The table lists the mean nearest-neighbour distance, ionisation energy, surface energy and electron affinity of 9 films with (11-20) faces, calculated with LDA in the unnamed code.

\begin{tabular}{lrrrrrr}
\hline
crystal & crystal structure & film & mean nearest-neighbour distance (Å) & ionisation energy (eV) & surface energy (J/m²) & electron affinity (eV) \\
\hline
NaNbO3(11-20) & R3c & 5.4 Å & 1.9468 & 5.93 & 0.97 & 2.54 \\
Li3Sb(11-20) & P6\_3/mmc & 4.6 Å & 2.6300 & 3.62 & 0.58 & 2.78 \\
NaYAsBr(11-20) & R3m & 12.4 Å & 2.7629 & 4.42 & 0.79 & 2.94 \\
Al4C3(11-20) & R-3m & 6.6 Å & 1.9366 & 4.96 & 2.06 & 3.56 \\
MgSnTeS(11-20) & R3m & 18.3 Å & 2.6557 & 4.42 & 0.52 & 3.97 \\
Si3GeSnC3(11-20) & P3m1 & 6.7 Å & 1.9181 & 4.80 & 1.15 & 4.42 \\
Zn2AsBr(11-20) & R3m & 10.1 Å & 2.3673 & 5.17 & 0.33 & 4.47 \\
CdPbTe2(11-20) & R-3m & 6.5 Å & 2.8911 & 4.78 & 0.52 & 4.75 \\
BP(11-20) & wurtzite & 4.7 Å & 1.8799 & 5.88 & 2.13 & 5.83 \\
\hline
\end{tabular}

A larger mean nearest-neighbour distance tends to come with a lower surface energy. The trend does not always hold. NaYAsBr(11-20) has a larger mean nearest-neighbour distance than Zn2AsBr(11-20) (2.7629 Å against 2.3673 Å), yet its surface energy is higher: 0.79 J/m² compared with 0.33 J/m². Al4C3(11-20) and Si3GeSnC3(11-20) have nearly the same mean nearest-neighbour distance (1.9366 Å and 1.9181 Å) but clearly different surface energies (2.06 J/m² and 1.15 J/m²).